Calculations with PET-MAD-S 1.6+D3(BJ), run in UPET 0.3.1, provide the maximum shift of a host atom and defect formation energy of the 8 nitrogen vacancies in crystals that contain nitrogen listed below.

| crystal | crystal structure | defect | max. shift of a host atom (Å) | defect formation energy (eV) |
|---|---|---|---|---|
| YSc4N5 | Immm | N vacancy (site 2 of 3), cell of 29 atoms | 0.134 | 4.50 |
| Sc3Al4GaN8 | R-3m | N vacancy (next to 3 Al, 1 Ga and 2 Sc), cell of 31 atoms | 0.155 | 3.89 |
| Hf3N4 | I-43d | N vacancy, cell of 27 atoms | 0.123 | 3.84 |
| TaNb5N6 | Pmm2 | N vacancy (site 1 of 4), cell of 23 atoms | 0.032 | 3.78 |
| Si3Ge3N8 | P-6 | N vacancy (next to 2 Ge and 1 Si), cell of 27 atoms | 0.133 | 3.50 |
| AlIn2N3 | P3m1 | N vacancy (site 6 of 6), cell of 47 atoms | 0.357 | 3.25 |
| ScAlInN3 | P3m1 | N vacancy (next to 3 In and 3 Sc), −1.5% biaxial strain in the (0001) plane, cell of 23 atoms | 0.087 | 2.84 |
| Ge3N4 | P31c | N vacancy (site 2 of 4), cell of 27 atoms | 0.150 | 2.57 |

In these data the maximum shift of a host atom shows no consistent dependence on the defect formation energy. Among the crystals in the table, the N vacancy in YSc4N5 has the highest defect formation energy, at 4.50 eV, while the N vacancy in Ge3N4 has the lowest, at 2.57 eV. Each defect is taken to be neutral, and its energy is for atoms exchanged with the pure elements.